The table below gives the volume per atom, effective electron mass and minimum direct gap of 14 crystals that contain hafnium, all calculated with PBE in VASP. As a rule, PBE gives slightly larger volumes than those measured, and hence slightly lower densities.

```json
[
  {"crystal": "HfGeO4 (P6_3mc)", "volume per atom (Å³)": 25.7, "electron mass (mₑ)": 0.74, "minimum direct gap (eV)": 4.49},
  {"crystal": "HfSn3O8 (R-3m)", "volume per atom (Å³)": 15.6, "electron mass (mₑ)": 0.36, "minimum direct gap (eV)": 1.97},
  {"crystal": "Ba2Hf3PbO9 (P4/mmm)", "volume per atom (Å³)": 14.7, "electron mass (mₑ)": 0.91, "minimum direct gap (eV)": 3.46},
  {"crystal": "NaLaHfPbO6 (F-43m)", "volume per atom (Å³)": 14.5, "electron mass (mₑ)": 0.40, "minimum direct gap (eV)": 2.49},
  {"crystal": "Y2Hf2InN5 (R-3m)", "volume per atom (Å³)": 14.5, "electron mass (mₑ)": 0.23, "minimum direct gap (eV)": 1.05},
  {"crystal": "Sr2ZrHfO6 (Amm2)", "volume per atom (Å³)": 14.4, "electron mass (mₑ)": 0.59, "minimum direct gap (eV)": 3.87},
  {"crystal": "BaSrHfSnO6 (I-4)", "volume per atom (Å³)": 14.2, "electron mass (mₑ)": 0.37, "minimum direct gap (eV)": 3.77},
  {"crystal": "KYHf2O6 (Amm2)", "volume per atom (Å³)": 14.0, "electron mass (mₑ)": 1.20, "minimum direct gap (eV)": 4.50},
  {"crystal": "HfZnIn2O6 (R-3)", "volume per atom (Å³)": 12.9, "electron mass (mₑ)": 0.29, "minimum direct gap (eV)": 2.25},
  {"crystal": "SrHfAl6O12 (C2)", "volume per atom (Å³)": 12.7, "electron mass (mₑ)": 0.62, "minimum direct gap (eV)": 3.45},
  {"crystal": "Sr2HfGeO6 (Fm-3m)", "volume per atom (Å³)": 12.7, "electron mass (mₑ)": 0.37, "minimum direct gap (eV)": 4.19},
  {"crystal": "ZrHfO4 (P-4m2)", "volume per atom (Å³)": 11.4, "electron mass (mₑ)": 0.89, "minimum direct gap (eV)": 4.34},
  {"crystal": "Mg4HfSiO8 (C2/m)", "volume per atom (Å³)": 11.0, "electron mass (mₑ)": 0.42, "minimum direct gap (eV)": 3.43},
  {"crystal": "HfSi2GeO8 (I-4m2)", "volume per atom (Å³)": 10.4, "electron mass (mₑ)": 0.36, "minimum direct gap (eV)": 1.31}
]
```

The effective electron mass and the volume per atom show no clear relation in this table. The volume per atom ranges from 10.4 Å³ for HfSi2GeO8 to 25.7 Å³ for HfGeO4.